Table of volume per atom, density and net spin moment per atom for crystals that contain cadmium

For 6 crystals that contain cadmium, the table gives the volume per atom, density and net spin moment per atom as calculated with PBE in VASP. Unlike the other columns, the mean atomic mass follows directly from the formula.

```
crystal    structure  volume per atom (Å³)  density (g/cm³)  mean atomic mass (u)  net moment per atom (μB)
MgCdCo4O6         Cm                  12.7              5.1                  39.0                     1.002
ZnCr4CdS8      F-43m                  18.8              4.0                  45.9                     0.857
CdCu2O3        I-4m2                  12.8              6.2                  47.9                     0.325
CrCdO2          Cmmm                  12.8              6.4                  49.1                     0.067
MnCdS2          P3m1                  24.1              4.0                  57.9                     1.250
MnCdSe2          R3m                  27.7              4.9                  81.3                     1.250
```

Crystals with a larger net spin moment per atom tend to have a lower density. One exception is MnCdSe2, whose net spin moment per atom (1.250 μB) is larger than that of ZnCr4CdS8 (0.857 μB) while its density (4.9 g/cm³) is higher than that of ZnCr4CdS8 (4.0 g/cm³). The mean net spin moment per atom is 0.465 μB for the 3 crystals that contain oxygen and 1.119 μB for the others.